# Volume per atom and net spin moment per atom in crystals of space group C2/m

The following table gives volume per atom and net spin moment per atom for 8 crystals of space group C2/m. Each value is a calculated one. The method is PBE, and the program is VASP 6.6.1.

```
crystal,volume per atom (Å³),net moment per atom (μB)
Li2NbMn3O8,11.1,0.28
Ti4CrWN6,9.6,0.18
Cu2As2O7,13.3,0.17
SrV2Hg2,23.2,0.04
Cr2Al5Sn,15.7,0.03
Y2CoSiGe,19.3,0.00
La7Ni2Os2B9,19.8,0.00
BaMnCu9P4,14.7,0.00
```

In most cases, a larger volume per atom comes with a smaller net spin moment per atom. SrV2Hg2 and BaMnCu9P4 go against this trend. SrV2Hg2 has the larger volume per atom of the two, 23.2 Å³ against 14.7 Å³. Yet its net spin moment per atom is larger: 0.04 μB against 0.00 μB.